# Comparison of films that contain molybdenum by density of states near the Fermi level and work function

All values below come from r2SCAN+rVV10 calculations in VASP 6.6.1 and give the density of states near the Fermi level and work function of 7 films that contain molybdenum. The geometries are those relaxed beforehand with PBEsol.

```
crystal          crystal structure    film  DOS within 0.2 eV of the Fermi level (states/eV per atom)  work function (eV)
Ta3Mo2(010)                   Fmmm   9.2 Å                                                       0.89                4.88
ZrIr2MoSi2(010)             Pmc2_1  21.7 Å                                                       0.52                3.95
WMo3Si8(010)                  Immm   7.8 Å                                                       0.45                4.64
WMoSi4(010)                   Cmmm   7.8 Å                                                       0.36                4.62
Ta2MoSi6(001)                 C222  19.6 Å                                                       0.46                4.01
PtMo(001)                     Pmma  14.7 Å                                                       0.75                5.26
TiMoC(11-20)                  P3m1   6.0 Å                                                       0.81                3.59
```

No clear trend links work function to density of states near the Fermi level in this table. At the top in work function stands PtMo(001) with 5.26 eV, at the bottom TiMoC(11-20) with 3.59 eV.